For 6 crystals that contain iridium we calculated elastic constant C12, elastic constant C44 and shear modulus with CHGNet 0.3.0, using the chgnet package, and collected the results in the table. The column for mean atomic mass is taken from the formula, not from the calculations.

| crystal | structure | C12 (GPa) | C44 (GPa) | shear modulus (GPa) | mean atomic mass (u) |
|---|---|---|---|---|---|
| VIr3O6 | R3 | 224 | 66.1 | 39.07 | 72.36 |
| AlIr | CsCl type | 195 | 71.8 | 58.83 | 109.60 |
| Sr3CoIrO6 | R-3c | 71 | 26.5 | 29.97 | 55.46 |
| BaIrO3 | cubic perovskite | 152 | 47.3 | 37.08 | 75.51 |
| NbIr3 | Cu3Au type | 242 | 55.4 | 42.35 | 167.39 |
| IrSn2 | fluorite | 102 | 2.1 | 4.84 | 143.21 |

Crystals with a higher elastic constant C12 mostly have a higher shear modulus as well. VIr3O6 and AlIr go against this. The elastic constant C12 is 224 GPa for VIr3O6 and 195 GPa for AlIr, while the shear modulus is 39.07 GPa for VIr3O6 and 58.83 GPa for AlIr, so VIr3O6 has the lower shear modulus despite its higher elastic constant C12.